Crystals that contain arsenic: bulk modulus and density

For 15 crystals that contain arsenic, the bulk modulus and density were calculated with PET-OMAD-S using UPET 0.3.1. The results are given below.

| crystal | structure | bulk modulus (GPa) | density (g/cm³) |
|---|---|---|---|
| Na2MgZnAs2 | P-4m2 | 36 | 3.7 |
| RbZn4As3 | P4/mmm | 36 | 5.5 |
| Al2InSbAs2 | I-4m2 | 57 | 4.6 |
| Ga5SbAs4 | Imm2 | 60 | 5.4 |
| AlGa3InAs5 | Cm | 61 | 5.1 |
| Ga6SbAs4P | R3 | 62 | 5.2 |
| Al3GaInAs5 | Imm2 | 64 | 4.5 |
| AlGa7As6P2 | Cm | 67 | 4.8 |
| Al2GaInBAs5 | R3m | 69 | 4.7 |
| GaInBAs3 | P3m1 | 71 | 5.5 |
| B2SbAs | P-4m2 | 114 | 5.8 |
| Li2TaAsO6 | P4/m | 169 | 5.9 |
| NbFeAs | half-Heusler | 176 | 8.2 |
| TaWMoAs3 | P-6m2 | 190 | 11.7 |
| Ta2AsP | Imm2 | 191 | 11.9 |

Where the density is higher, the bulk modulus is usually higher as well. RbZn4As3 and Al3GaInAs5 run against this tendency: RbZn4As3 has the higher density (5.5 g/cm³ against 4.5 g/cm³), yet its bulk modulus is lower (36 GPa against 64 GPa).

Ga5SbAs4 and Al2GaInBAs5 form a further exception: Ga5SbAs4 has the higher density (5.4 g/cm³ against 4.7 g/cm³), yet its bulk modulus is lower than that of Al2GaInBAs5 (60 GPa against 69 GPa). Crystals that contain tantalum, 3 in number, average a bulk modulus of 183 GPa. The rest average 73 GPa.